# Elemental crystals: elastic constant C44 and maximum zone-centre phonon frequency without LO shift

The table lists elastic constant C44 and maximum zone-centre phonon frequency without LO shift for 8 elemental crystals. All values were calculated with MACE-MPA-0 in MACE 0.3.16.

| crystal | structure | C44 (GPa) | max. phonon at Γ, no LO shift (cm⁻¹) |
|---|---|---|---|
| Sn | diamond | 12 | 157.59 |
| Al | P6_3/mmc | 21 | 245.37 |
| Be | hcp | 161 | 681.32 |
| Na | hcp | 3 | 120.60 |
| Sn | I4_1/amd | 7 | 109.27 |
| C | diamond | 505 | 1161.01 |
| Ru | hcp | 188 | 200.54 |
| Sc | hcp | 29 | 224.09 |

A tendency is seen: as the maximum zone-centre phonon frequency without LO shift rises, the elastic constant C44 mostly rises with it. Compare Al (maximum zone-centre phonon frequency without LO shift 245.37 cm⁻¹, elastic constant C44 21 GPa) with Ru (maximum zone-centre phonon frequency without LO shift 200.54 cm⁻¹, elastic constant C44 188 GPa). Al has the higher maximum zone-centre phonon frequency without LO shift, yet the lower elastic constant C44. At 505 GPa, the elastic constant C44 of C is the highest in the table. The lowest is that of Na, at 3 GPa.